The table covers 7 crystals of space group P-62c that contain oxygen. Its columns give the band gap, lattice parameter c and volume per atom. Every value comes from a calculation with r2SCAN in the unnamed plane-wave code.

<table>
<tr><th>crystal</th><th>band gap (eV)</th><th>c (Å)</th><th>volume per atom (Å³)</th></tr>
<tr><td>BaInBO3F2</td><td>4.409</td><td>9.7632</td><td>13.3</td></tr>
<tr><td>BaScBO3F2</td><td>5.607</td><td>9.6571</td><td>13.0</td></tr>
<tr><td>BaGaBO3F2</td><td>6.017</td><td>9.5754</td><td>12.4</td></tr>
<tr><td>BaAlBO3F2</td><td>7.205</td><td>9.3718</td><td>12.1</td></tr>
<tr><td>BaBe3O4</td><td>4.796</td><td>9.2213</td><td>10.8</td></tr>
<tr><td>SrBe3O4</td><td>4.651</td><td>8.9172</td><td>10.2</td></tr>
<tr><td>CaBe3O4</td><td>4.445</td><td>8.7156</td><td>9.7</td></tr>
</table>

The order by lattice parameter c and the order by volume per atom are identical. For BaInBO3F2, the volume per atom is 13.3 Å³. No other crystal here reaches that. At the other end stands CaBe3O4, with 9.7 Å³. Split the table in two. The 4 crystals that contain boron average 12.7 Å³ in volume per atom. The others average 10.2 Å³.